The Fermi velocity and density of states near the Fermi level given here for 6 crystals of space group I4mm that contain nickel are calculated values (PBEsol, FLEUR MaX-R8.1). Mean atomic masses were computed from the formula of each crystal and are not results of the calculations.

```
crystal,mean Fermi velocity (×10⁵ m/s),mean atomic mass (u),DOS within 0.2 eV of the Fermi level (states/eV per atom)
FeCoNi,1.8,57.8,1.3
AlNiCu,6.6,49.7,0.4
NiMoGe,2.7,75.8,0.7
CoNiCu,3.3,60.4,0.9
CoNiPd,1.9,74.7,1.2
NiCuRu,2.9,74.4,1.2
```

- For most pairs of crystals in the table, the one with the higher Fermi velocity has the lower density of states near the Fermi level.
- CoNiCu and NiMoGe do not follow this trend. CoNiCu has the higher Fermi velocity (3.3 ×10⁵ m/s against 2.7 ×10⁵ m/s), but its density of states near the Fermi level is higher (0.9 states/eV per atom against 0.7 states/eV per atom).
- The 3 crystals that contain cobalt have a mean density of states near the Fermi level of 1.1 states/eV per atom, compared with 0.8 states/eV per atom for the others.
- Among the listed crystals, the density of states near the Fermi level is highest for FeCoNi (1.3 states/eV per atom) and lowest for AlNiCu (0.4 states/eV per atom).